**Substitution energy and density of states near the Fermi level of point defects in crystals that contain zinc: calculated values**

This exercise uses calculated data for 12 point defects in crystals that contain zinc. The table gives substitution energy and density of states near the Fermi level, obtained with PBEsol in Quantum ESPRESSO.

| crystal | crystal structure | defect | substitution energy (eV) | DOS within 0.4 eV of the Fermi level (states/eV per atom) |
|---|---|---|---|---|
| MgZn2 | cubic Laves | Hf-doped, cell of 24 atoms | -0.299 | 0.31 |
| LiZn3CdPt3 | P-4m2 | Ag-doped, cell of 32 atoms | 1.229 | 0.34 |
| Zn2AuPtGe2 | R3m | Si-doped, cell of 24 atoms | -0.086 | 0.37 |
| LaZnPt2 | P6_3/mmc | In-doped, cell of 24 atoms | 0.396 | 0.47 |
| ZrZn2 | cubic Laves | Nb-doped, cell of 24 atoms | 0.510 | 0.93 |
| ZrZnNi4 | F-43m | Ti-doped, cell of 24 atoms | 0.670 | 0.71 |
| ZnAl4Pd | R-3m | In-doped, cell of 24 atoms | 0.713 | 0.31 |
| HfZn2 | cubic Laves | Sc-doped, cell of 24 atoms | -0.236 | 0.89 |
| Mg5Zn | P2/m | Ag-doped, cell of 24 atoms | -0.345 | 0.36 |
| ZnCu | R-3m | Mg-doped, cell of 32 atoms | 0.209 | 0.28 |
| YZn | CsCl type | Ga-doped, cell of 32 atoms | -0.666 | 0.89 |
| CaZn2Sb2 | P-3m1 | As-doped, cell of 30 atoms | -0.416 | 0.06 |

For Nb-doped ZrZn2 the density of states near the Fermi level is 0.93 states/eV per atom, the highest value in the table. For As-doped CaZn2Sb2 it is 0.06 states/eV per atom, the lowest value. Sorting by the substitution energy does not put the density of states near the Fermi level in any clear order. The two quantities appear unrelated here. The defects have no net charge. Atoms removed or added are exchanged with the pure elements.